### Calculated values of elastic constant C12, longitudinal speed of sound and lattice parameter a for crystals of the Cu3Au type that contain gold

Calculations with PET-OMAD-S in UPET yield the elastic constant C12, longitudinal speed of sound and lattice parameter a for 14 crystals of the Cu3Au type that contain gold. These values make up the table.

| crystal | C12 (GPa) | longitudinal speed of sound (km/s) | a (Å) |
|---|---|---|---|
| Cu3Au | 131 | 4.1 | 3.711 |
| AuPd3 | 159 | 4.0 | 3.925 |
| Ag3Au | 103 | 3.7 | 4.053 |
| Zn3Au | 112 | 3.7 | 3.873 |
| Au3Pd | 158 | 3.5 | 4.022 |
| CuAu3 | 139 | 3.4 | 3.969 |
| LiAu3 | 99 | 3.3 | 3.981 |
| MgAu3 | 113 | 3.3 | 4.065 |
| ZnAu3 | 139 | 3.3 | 4.011 |
| AgAu3 | 132 | 3.3 | 4.069 |
| AlAu3 | 137 | 3.2 | 4.036 |
| CdAu3 | 121 | 3.1 | 4.118 |
| Au3As | 127 | 2.9 | 4.114 |
| Cd3Au | 69 | 2.7 | 4.240 |

The longitudinal speed of sound ranges from 2.7 km/s for Cd3Au to 4.1 km/s for Cu3Au. Crystals with a higher longitudinal speed of sound tend to have a smaller lattice parameter a. Ag3Au and LiAu3 form an exception. The longitudinal speed of sound of Ag3Au (3.7 km/s) is higher than that of LiAu3 (3.3 km/s). Even so, the lattice parameter a of Ag3Au (4.053 Å) is larger than that of LiAu3 (3.981 Å).